Log entry, crystals that contain arsenic: density and volume per atom

Below are calculated density and volume per atom for 13 crystals that contain arsenic. The method throughout is CHGNet 0.3.0, and the code is the chgnet package. Keep in mind that the mean atomic mass is fixed by the formula and is not an output of the calculations.

| crystal | density (g/cm³) | mean atomic mass (u) | volume per atom (Å³) |
|---|---|---|---|
| Li2MnFeAs2O8 (Pmc2_1) | 4.00 | 28.75 | 11.9 |
| HfCdAs2O8 (I-4m2) | 6.25 | 47.39 | 12.6 |
| AlGa2AsP2 (I-4m2) | 3.87 | 50.55 | 21.7 |
| Al2AsP (P-4m2) | 3.01 | 39.96 | 22.1 |
| ZnSiAs2 (I-42d) | 4.54 | 60.83 | 22.3 |
| Sc2AsTe (R-3m) | 5.23 | 73.11 | 23.2 |
| InAs (rock salt) | 6.67 | 94.87 | 23.6 |
| Ca2AuAs (Heusler) | 6.02 | 88.01 | 24.3 |
| SnAs (rock salt) | 6.47 | 96.82 | 24.8 |
| AlGaIn2As4 (Pmm2) | 4.91 | 78.25 | 26.5 |
| GaInAs2 (P3m1) | 5.21 | 83.60 | 26.6 |
| Ga2SbAs (Pmm2) | 5.24 | 84.03 | 26.6 |
| K2NaAlAs2 (Ibam) | 2.62 | 46.34 | 29.4 |

On the whole, the density goes up as the mean atomic mass goes up. Expect some exceptions. For AlGaIn2As4 and HfCdAs2O8 the rule breaks down. The mean atomic mass is 78.25 u for AlGaIn2As4 and 47.39 u for HfCdAs2O8, while the density is 4.91 g/cm³ for AlGaIn2As4 and 6.25 g/cm³ for HfCdAs2O8, so the density of AlGaIn2As4 is lower. The volume per atom of AlGaIn2As4 is 26.5 Å³, against 12.6 Å³ for HfCdAs2O8. That is why AlGaIn2As4 is the less dense of the two even though its atoms are heavier, as density is mean atomic mass divided by volume per atom.